Calculated minimum optical phonon frequency, longitudinal speed of sound, volume per atom and Debye temperature for crystals of three elements

The minimum optical phonon frequency, longitudinal speed of sound, volume per atom and Debye temperature shown here for 8 crystals of three elements come from SevenNet-0 calculations run in SevenNet 0.13.0.

| crystal | min. optical phonon at Γ (cm⁻¹) | longitudinal speed of sound (km/s) | volume per atom (Å³) | elastic Debye temperature (K) |
|---|---|---|---|---|
| CoPdGe (P4/nmm) | 70.9 | 4.6 | 13.70 | 255 |
| HfWSi2 (Pmc2_1) | 75.5 | 4.8 | 15.69 | 284 |
| Hf2CN4 (P-3m1) | 91.8 | 5.0 | 12.27 | 289 |
| HfTaO4 (P4/mmm) | -175.8 | 5.8 | 10.71 | 425 |
| ZrCoO3 (R3c) | 106.0 | 6.2 | 12.00 | 441 |
| Y3GaO6 (R3) | 141.4 | 6.4 | 13.56 | 460 |
| Zr3GeO8 (R-3m) | -172.4 | 7.3 | 10.93 | 548 |
| Ti4CrN5 (R-3m) | 79.2 | 8.4 | 9.60 | 618 |

Volume per atom and Debye temperature tend to move in opposite directions here: a higher Debye temperature mostly comes with a smaller volume per atom. Compared with HfTaO4, Y3GaO6 has the higher Debye temperature (460 K against 425 K), yet its volume per atom, at 13.56 Å³ against 10.71 Å³, is larger. For HfWSi2, Debye temperature is 284 K and volume per atom is 15.69 Å³. For Hf2CN4, Debye temperature is nearly the same at 289 K, while volume per atom is clearly different at 12.27 Å³. In the phonon table, negative frequencies stand for imaginary ones, which indicates that the structure is not stable in this form.